## Computed electron affinity, surface energy, mean nearest-neighbour distance and minimum direct gap of selected films that contain oxygen

The table lists the electron affinity, surface energy, mean nearest-neighbour distance and minimum direct gap of 7 films that contain oxygen, calculated with r2SCAN+D3(BJ) in the unnamed code.

| crystal | crystal structure | film | electron affinity (eV) | surface energy (J/m²) | mean nearest-neighbour distance (Å) | minimum direct gap (eV) |
|---|---|---|---|---|---|---|
| Ag2SeO4(001) | Fddd | 15.7 Å | 5.4 | 0.5 | 1.86 | 1.062 |
| ZrTiO4(100) | I-4m2 | 5.8 Å | 3.9 | 1.0 | 1.89 | 3.254 |
| ZrSO(100) | P4/nmm | 9.0 Å | 4.2 | 1.3 | 2.29 | 1.930 |
| Zn2SiO4(010) | Pbam | 9.4 Å | 3.1 | 1.4 | 1.82 | 2.635 |
| ScZrTaO6(100) | P4_2nm | 4.8 Å | 3.6 | 1.4 | 1.92 | 4.501 |
| Rh2O3(0001) | R-3c | 18.7 Å | 4.4 | 1.9 | 2.00 | 0.727 |
| Al2O3(10-11) | R-3c | 9.9 Å | 2.9 | 2.8 | 1.79 | 4.553 |

The minimum direct gap ranges from 0.727 eV for Rh2O3(0001) to 4.553 eV for Al2O3(10-11). In most cases the minimum direct gap is smaller where the electron affinity is larger. Ag2SeO4(001) deviates from this trend: its electron affinity (5.4 eV) exceeds that of Rh2O3(0001) (4.4 eV), yet its minimum direct gap (1.062 eV) is larger than that of Rh2O3(0001) (0.727 eV).